# Calculated volume per atom, elastic constant C12, elastic constant C13 and minimum optical phonon frequency of crystals that contain lead

The following table summarizes the volume per atom, elastic constant C12, elastic constant C13 and minimum optical phonon frequency of 14 crystals that contain lead, as calculated with UPET at the PET-OMAD-S level.

| crystal | structure | volume per atom (Å³) | C12 (GPa) | C13 (GPa) | min. optical phonon at Γ (cm⁻¹) |
|---|---|---|---|---|---|
| Li2InPb | P4/mmm | 20.202 | 14.10 | 24 | -34 |
| TiPbN2 | P4/nmm | 13.964 | 127.03 | 83 | 12 |
| Ge3Pb5C2 | I-4m2 | 25.741 | 34.51 | 44 | 17 |
| GeSnPb3C3 | R3m | 20.384 | 47.71 | 60 | 17 |
| Ca4Cu2PbBi | R-3m | 25.336 | 28.51 | 25 | 47 |
| GePbC | P3m1 | 19.192 | 56.15 | 29 | 31 |
| HgRhPb4 | I422 | 24.534 | 55.76 | 52 | 18 |
| ZnPbTeSe | P3m1 | 31.552 | 22.01 | 14 | 20 |
| HgPbAsBr | R3m | 35.138 | 12.10 | 4 | 21 |
| AlGePbH | P3m1 | 18.680 | 91.06 | 38 | 17 |
| MgPbTeSe | R3m | 26.868 | 30.13 | 36 | 65 |
| Ag2PbAsP | P4mm | 23.436 | 50.38 | 42 | 41 |
| Ti6InPb | P-6m2 | 17.700 | 254.07 | 75 | 40 |
| CdPbTe2 | R-3m | 29.945 | 32.37 | 35 | 56 |

In most cases, the elastic constant C13 is higher where the elastic constant C12 is higher. Contrary to this tendency, GePbC has a higher elastic constant C12 than Ge3Pb5C2 (56.15 GPa against 34.51 GPa), while its elastic constant C13 is lower (29 GPa against 44 GPa). An additional counterexample is provided by AlGePbH relative to GeSnPb3C3. The higher elastic constant C12 is found for AlGePbH (91.06 GPa, as opposed to 47.71 GPa), while the elastic constant C13 of AlGePbH, at 38 GPa, is lower than that of GeSnPb3C3 at 60 GPa. The elastic constant C13 ranges from 4 GPa for HgPbAsBr to 83 GPa for TiPbN2.

Negative entries in the phonon frequency table are to be read as imaginary frequencies. Where they occur, the structure is not stable in this form.